### Band gap and volume per atom across crystals that contain cadmium

This table brings together 13 crystals that contain cadmium and reports their band gap and volume per atom, which we compute with WC in SIESTA. Unlike the other columns, the mean atomic mass needs no calculation, since the formula fixes it.

| crystal | band gap (eV) | mean atomic mass (u) | volume per atom (Å³) |
|---|---|---|---|
| Mg2ZnCdO4 (P3m1) | 0.88 | 36.30 | 13.002 |
| MgCd3Cu2O6 (P3m1) | 0.00 | 48.72 | 13.389 |
| In2CdO4 (spinel) | 0.87 | 58.01 | 14.163 |
| CaCdO2 (P4/mmm) | 0.00 | 46.12 | 14.329 |
| SrCdF4 (P4/mmm) | 4.05 | 46.00 | 14.559 |
| Cd2Ag3BiO6 (C2/m) | 0.00 | 71.12 | 15.905 |
| Cd4PbS5 (C2/m) | 0.56 | 81.71 | 20.953 |
| Cd4SeS3 (P-43m) | 0.99 | 78.10 | 25.264 |
| ZnCdSe2 (R3m) | 0.69 | 83.93 | 25.819 |
| Mg3CdSe4 (P-43m) | 1.99 | 62.65 | 27.252 |
| Cd4TeSeS2 (Pm) | 0.42 | 90.04 | 27.892 |
| MgZn2CdTe3Se (Pm) | 1.01 | 91.16 | 29.729 |
| ZnCd3Te4 (P-43m) | 0.80 | 114.13 | 32.906 |

On the whole, the mean atomic mass grows with the volume per atom: where the volume per atom is larger, the mean atomic mass is mostly higher too. Compare Mg3CdSe4 with Cd4PbS5: the volume per atom of Mg3CdSe4, 27.252 Å³, exceeds that of Cd4PbS5, 20.953 Å³, yet the mean atomic mass of Mg3CdSe4, 62.65 u, is lower than the 81.71 u of Cd4PbS5.